Values of work function and density of states near the Fermi level for films with (100) faces

Each row holds one of 16 films with (100) faces. The columns give work function and density of states near the Fermi level. The values come from calculations with LDA in VASP 6.6.1. The structures used here come from an earlier relaxation with r2SCAN.

| crystal | crystal structure | film | work function (eV) | DOS within 0.2 eV of the Fermi level (states/eV per atom) |
|---|---|---|---|---|
| NiCu5(100) | C2/m | 8.2 Å | 5.193 | 0.45 |
| Cu2Pt(100) | I4/mmm | 6.9 Å | 4.973 | 0.51 |
| Ag2Mo3(100) | C2/m | 6.8 Å | 4.672 | 1.17 |
| TiNiGe2(100) | Pmn2_1 | 7.7 Å | 4.601 | 0.63 |
| ZnAl4Ni(100) | I422 | 12.1 Å | 4.428 | 0.44 |
| HfVSi(100) | P4/nmm | 9.1 Å | 4.326 | 0.88 |
| Nb2Mo3(100) | C2/m | 13.0 Å | 4.306 | 0.75 |
| LaCo2Ge2(100) | I4/mmm | 8.0 Å | 4.261 | 0.71 |
| LuCoCuP2(100) | I-4m2 | 7.5 Å | 4.202 | 0.54 |
| SrPd2As2(100) | I4/mmm | 8.7 Å | 4.178 | 0.41 |
| KNi2Se2(100) | I4/mmm | 7.7 Å | 4.106 | 1.06 |
| Nb2Ni(100) | I4/mcm | 12.3 Å | 3.925 | 1.22 |
| YScSb(100) | P4/nmm | 8.6 Å | 3.661 | 1.26 |
| LaMg2Zn2(100) | I4/mmm | 6.5 Å | 3.482 | 0.92 |
| Ti5VN6(100) | C2/m | 18.8 Å | 3.405 | 0.48 |
| CaN2(100) | I4/mmm | 8.9 Å | 2.886 | 0.57 |

No clear link between the work function and the density of states near the Fermi level appears in these data.